Calculated static permittivity, birefringence and electronic permittivity of crystals that contain hydrogen

Below we give the static permittivity, birefringence and electronic permittivity for 17 crystals that contain hydrogen, as calculated with PBEsol in VASP.

| crystal | static relative permittivity | birefringence, extraordinary less ordinary index | electronic relative permittivity |
|---|---|---|---|
| CdHF (half-Heusler) | 20.11 | 0.00 | 5.21 |
| SrMgFeH6 (F-43m) | 19.88 | 0.00 | 5.45 |
| LuH3O3 (P6_3) | 19.78 | 0.07 | 3.53 |
| LaH3O3 (P6_3) | 16.38 | 0.06 | 3.54 |
| LiSrH3 (cubic perovskite) | 14.59 | 0.00 | 5.01 |
| Na2LiAlH6 (Fm-3m) | 11.71 | 0.00 | 3.77 |
| Cs4HF3 (Pm-3m) | 9.91 | 0.00 | 2.68 |
| CsH (rock salt) | 9.75 | 0.00 | 3.29 |
| Sr4H4Br3Cl (I4mm) | 9.45 | 0.01 | 4.01 |
| BaHF (half-Heusler) | 9.06 | 0.00 | 2.96 |
| CaH12Br2O6 (P321) | 7.83 | -0.05 | 2.75 |
| Na2PdH4 (I4/mmm) | 7.19 | -0.02 | 3.65 |
| K2MgH2F2 (I4/mmm) | 7.00 | 0.01 | 2.52 |
| Na2GaH4ClO4 (P4/nmm) | 6.28 | -0.02 | 2.52 |
| Cs2PtH6 (Fm-3m) | 5.75 | 0.00 | 2.86 |
| KB3H3 (Fm-3m) | 5.49 | 0.00 | 2.95 |
| CsB3H3 (Fm-3m) | 5.25 | 0.00 | 2.88 |

With 20.11, CdHF reaches the highest static permittivity of the set. CsB3H3 marks the other end with 5.25. The static permittivity and the electronic permittivity follow a common trend: where the static permittivity is higher, the electronic permittivity is usually higher too.

Compared with Na2PdH4, Cs4HF3 has a higher static permittivity (9.91 against 7.19), yet a lower electronic permittivity (2.68 against 3.65), contrary to the trend. With almost equal static permittivity, 19.88 for SrMgFeH6 and 19.78 for LuH3O3, the two crystals still differ clearly in electronic permittivity: 5.45 against 3.53.